I ran 17 crystals of space group Pm-3m through GPAW 26.7.0 at the GLLB-SC level. The table gives their effective electron mass, effective hole mass and band gap. The structures were relaxed with PBEsol before these calculations.

| crystal | electron mass (mₑ) | hole mass (mₑ) | band gap (eV) |
|---|---|---|---|
| Ba3SrF8 | 0.71 | 2.3 | 12.1 |
| BaSr3F8 | 0.56 | 2.8 | 12.2 |
| Mg3H3N | 0.49 | 1.3 | 6.1 |
| Sr3CaS4 | 0.44 | 0.6 | 4.8 |
| Ba4TeS3 | 0.43 | 0.5 | 3.6 |
| Sr4TeS3 | 0.42 | 0.5 | 4.2 |
| K3IO | 0.41 | 2.0 | 4.4 |
| Na4Br3Cl | 0.39 | 1.3 | 8.2 |
| Sr4Te3S | 0.37 | 0.4 | 3.6 |
| Ca3PN | 0.36 | 0.4 | 2.4 |
| Ca3AsN | 0.33 | 0.3 | 2.2 |
| Mg3AsH3 | 0.32 | 0.8 | 4.4 |
| Mg3SbH3 | 0.31 | 0.7 | 3.7 |
| Ca3SbN | 0.25 | 0.3 | 1.6 |
| Ca3BiN | 0.23 | 0.2 | 1.6 |
| Ba3PbTe4 | 0.20 | 0.5 | 2.4 |
| Sr3PbSe4 | 0.19 | 0.2 | 2.2 |

Group the crystals by whether they contain barium. The 4 that do have a mean band gap of 7.6 eV. The others come to 3.8 eV. Crystals with a larger band gap mostly have a larger effective hole mass as well. It's a tendency, not a rule. The trend breaks for Sr4Te3S and Ba3PbTe4. Their band gaps are 3.6 eV and 2.4 eV, their effective hole masses 0.4 mₑ and 0.5 mₑ. So Sr4Te3S has the larger band gap but a smaller effective hole mass. Another case is Sr3PbSe4 against Ca3SbN. With 2.2 eV against 1.6 eV, Sr3PbSe4 has the larger band gap. Even so, its effective hole mass is smaller: 0.2 mₑ for Sr3PbSe4 and 0.3 mₑ for Ca3SbN.